### Computed distance to the site's neighbours, substitution energy and change in volume per atom for a set of point defects in crystals that contain sodium

Listed below are the distance to the site's neighbours, substitution energy and change in volume per atom of 13 point defects in crystals that contain sodium, as calculated using PET-OMat-S and the UPET code.

\begin{tabular}{lrrrrr}
\hline
crystal & crystal structure & defect & mean distance to neighbours (Å) & substitution energy (eV) & change in volume (\%) \\
\hline
NaNO3 & R-3c & Hg-doped, cell of 40 atoms & 2.7168 & 4.2 & 4.903 \\
Ba2NaCu2AgO4 & P-1 & Pd-doped, cell of 30 atoms & 2.0378 & 0.9 & 0.179 \\
NaLiGaH2 & I4mm & Zn-doped, cell of 25 atoms & 1.8430 & 0.2 & -0.937 \\
NaH & rock salt & Mg-doped, cell of 32 atoms & 2.0745 & 1.0 & -1.642 \\
Na4HgP2 & R-3m & C-doped, cell of 28 atoms & 2.0909 & 4.4 & -3.062 \\
Na3SbO4 & P-43n & P-doped, cell of 32 atoms & 1.5725 & -4.5 & -3.536 \\
NaLiC2 & Imm2 & Mg-doped, cell of 32 atoms & 2.2136 & 0.2 & 1.838 \\
Na2Te & Pnma & As-doped, cell of 24 atoms & 3.1250 & 2.2 & -1.767 \\
NaPd3 & I4/mmm & In-doped, cell of 32 atoms & 2.8773 & -1.4 & 1.392 \\
NaLiTa2O6 & R3 & Mg-doped, cell of 40 atoms & 2.1708 & -0.4 & -0.112 \\
NaTiCu3Se4 & P-43m & K-doped, cell of 36 atoms & 2.8967 & 0.3 & 2.362 \\
Na3BiO4 & P2/c & Sn-doped, cell of 32 atoms & 2.1419 & -0.9 & -1.400 \\
NaInF4 & R-3m & Ca-doped, cell of 24 atoms & 2.3537 & -1.3 & 1.122 \\
\hline
\end{tabular}

No clear relation between the distance to the site's neighbours and the substitution energy is apparent in these data. The substitution energy ranges from -4.5 eV for P-doped Na3SbO4 to 4.4 eV for C-doped Na4HgP2.